# The ionisation energy and minimum direct gap of sheets that contain sulfur

Calculations with r2SCAN in VASP provide the ionisation energy and minimum direct gap of the 8 sheets that contain sulfur gathered in the table below. The geometries on which these values rest were obtained earlier by relaxation with rev-vdW-DF2.

```
crystal,form,ionisation energy (eV),minimum direct gap (eV)
Sc2Ge2S5,single layer,6.2,1.2
HfSnS4,2 layers,6.9,1.3
ZrSeS,4 layers,6.2,1.5
GeSnS3,2 layers,5.7,1.8
MoS2,single layer,6.1,1.9
WS2,3 layers,5.4,2.0
GeS,single layer,5.2,2.1
CdSnP2S6,single layer,5.9,2.4
```

Among these crystals the minimum direct gap is largest for CdSnP2S6, at 2.4 eV, and smallest for Sc2Ge2S5, at 1.2 eV. The minimum direct gap broadly moves against the ionisation energy, so that crystals whose ionisation energy is higher tend to have a minimum direct gap that is smaller. The tendency does not hold everywhere. Compared with WS2, CdSnP2S6 has the higher ionisation energy (5.9 eV against 5.4 eV) but a minimum direct gap that is larger, 2.4 eV against 2.0 eV.